# Results for crystals that contain aluminium, mean nearest-neighbour distance, density and formation energy

With PBEsol in VASP, the mean nearest-neighbour distance, density and formation energy were calculated for 14 crystals that contain aluminium. The results are listed in the table. The mean atomic mass is fixed by the formula. It is not obtained from the calculations.

```
crystal	mean nearest-neighbour distance (Å)	density (g/cm³)	mean atomic mass (u)	formation energy (eV/atom)
AlBiAsP (Pmm2)	2.50	5.235	85.5	0.014
AlIn3Sb4 (P3m1)	2.76	5.359	107.3	-0.060
AlIn3Sb4 (R3m)	2.76	5.356	107.3	-0.069
AlIn2Sb3 (P3m1)	2.74	5.250	103.7	-0.073
Al4P2TeSe (Fmm2)	2.46	3.756	47.1	-0.143
AlAuTe2 (R3m)	2.64	6.594	119.8	-0.157
ZnAl4Ag2Pd (Amm2)	2.63	6.579	61.9	-0.221
Al2In4P3N3 (Cm)	2.17	4.978	54.0	-0.226
Al7SbAs6 (I-4m2)	2.48	3.792	54.3	-0.372
Hf4Al6CuAu (C2/m)	2.70	9.466	94.7	-0.505
AlAgSeS (I2_12_12_1)	2.36	4.584	61.5	-0.663
HfAlN (Pmn2_1)	2.07	9.365	73.2	-0.853
Al4InBN6 (P3m1)	1.83	4.183	26.5	-0.974
RbKAlAgF6 (F-43m)	2.11	4.162	37.3	-2.791
```

Of all entries, the formation energy of AlBiAsP is highest (0.014 eV/atom). That of RbKAlAgF6 is lowest (-2.791 eV/atom). The mean nearest-neighbour distance and the formation energy tend to rise together. A larger mean nearest-neighbour distance is mostly found with a higher formation energy. One exception is Hf4Al6CuAu compared with Al4P2TeSe: Hf4Al6CuAu has the larger mean nearest-neighbour distance of the two (2.70 Å against 2.46 Å), yet its formation energy is lower (-0.505 eV/atom against -0.143 eV/atom). AlIn2Sb3 and AlBiAsP also go against the tendency. AlIn2Sb3 has the larger mean nearest-neighbour distance (2.74 Å against 2.50 Å). Yet its formation energy is lower than that of AlBiAsP: -0.073 eV/atom against 0.014 eV/atom. Averaged over the 3 crystals that contain silver, the formation energy is -1.225 eV/atom. Averaged over the others, it is -0.311 eV/atom.